Below are 6 films that contain ruthenium. The work function and density of states near the Fermi level shown for them are PBE results from CP2K. Before these calculations, the crystal structures had been relaxed. The method for that was LDA.

```
crystal,crystal structure,film,work function (eV),DOS within 0.2 eV of the Fermi level (states/eV per atom)
RhRu2(001),C2/c,10.6 Å,5.231,1.20
VRuO4(010),P2_1/c,7.1 Å,5.169,0.68
Co4Ru3(100),C2/m,12.4 Å,4.732,1.62
TaRuO4(100),Cmmm,9.6 Å,4.550,0.75
Al6NiRu(11-20),P-6m2,4.2 Å,4.513,0.37
RuWN2(11-20),P3m1,4.2 Å,3.933,0.45
```

The density of states near the Fermi level and the work function tend to move together. A higher density of states near the Fermi level usually comes with a larger work function. There can be exceptions. Not every pair follows this. For Co4Ru3(100), the density of states near the Fermi level is 1.62 states/eV per atom, above the 1.20 states/eV per atom of RhRu2(001). But the work function of Co4Ru3(100) is 4.732 eV, which is smaller than the 5.231 eV of RhRu2(001). Co4Ru3(100) has the highest density of states near the Fermi level here, 1.62 states/eV per atom. Al6NiRu(11-20) has the lowest, 0.37 states/eV per atom.